The table below lists the Young's modulus and Poisson's ratio of 16 crystals of two elements. All values were calculated with PBEsol in the unnamed code.

| crystal | Young's modulus (GPa) | Poisson's ratio |
|---|---|---|
| Co4W (I4/m) | 324.08 | 0.2965 |
| V7Cu (Im-3m) | 152.75 | 0.3702 |
| Ti3W5 (R32) | 134.77 | 0.4031 |
| InPt3 (Cu3Au type) | 206.11 | 0.3499 |
| Cr5W2 (C2/m) | 342.49 | 0.3002 |
| Sn3N4 (P31c) | 117.68 | 0.3346 |
| V7Rh (Im-3m) | 130.60 | 0.4000 |
| TiGa (P4/mmm) | 191.01 | 0.2540 |
| ThP (CsCl type) | 135.56 | 0.3038 |
| TiIr7 (Fm-3m) | 574.10 | 0.2326 |
| RuGe2 (I4/mcm) | 212.36 | 0.2943 |
| V3Cu (Pm-3n) | 215.61 | 0.3185 |
| CoSn (P6/mmm) | 204.16 | 0.2674 |
| V2Al (I4/mmm) | 245.53 | 0.2435 |
| BaO (NiAs type) | 79.38 | 0.3263 |
| In2O3 (R-3) | 155.74 | 0.3015 |

Among these crystals, the Young's modulus is highest for TiIr7 and lowest for BaO, with values of 574.10 GPa and 79.38 GPa respectively. When we compare Young's modulus and Poisson's ratio, we find that they tend to move in opposite directions: a higher Young's modulus mostly goes with a lower Poisson's ratio. Not every crystal fits this picture. For InPt3 the Young's modulus is 206.11 GPa, which is higher than the 135.56 GPa of ThP, but for ThP the Poisson's ratio is 0.3038, and that of InPt3, 0.3499, is higher. The crystals Ti3W5 and ThP agree closely in Young's modulus (134.77 GPa against 135.56 GPa) but differ markedly in Poisson's ratio (0.4031 against 0.3038). Of the crystals in the table, 3 contain titanium. Their mean Young's modulus is 299.96 GPa, whereas the remaining crystals have a mean of 194.00 GPa.